A table of ionisation energy and band gap for films with (001) faces

The table below lists the ionisation energy and band gap of 13 films with (001) faces, all calculated with PBE in CP2K 2026.2.

```
crystal       crystal structure             film  ionisation energy (eV)  band gap (eV)
PbSe(001)             rock salt           18.3 Å                   4.551           0.90
Ta3N5(001)                 Cmcm           10.3 Å                   4.818           1.25
Ge(001)                 diamond  7.2 Å, H-capped                   4.975           1.35
Hf2S3O(001)                P2_1           13.1 Å                   5.332           1.48
Hg(001)                     bcc            3.8 Å                   5.509           2.18
HfO2(001)              I4_1/amd            7.8 Å                   5.959           3.80
ScAlO3(001)                Pnma            5.0 Å                   6.008           3.15
NaTaO3(001)                Pnma           11.1 Å                   6.217           2.97
Al4GeO8(001)               C2/m           22.8 Å                   6.791           1.86
GeO2(001)                rutile           10.2 Å                   7.047           0.36
BiVO4(001)               I4_1/a           11.8 Å                   7.326           2.19
HfGeO4(001)              I4_1/a            5.2 Å                   7.337           3.18
GeSnO4(001)              P2_1/c            7.5 Å                   7.553           0.72
```

No consistent trend links the ionisation energy to the band gap in these data.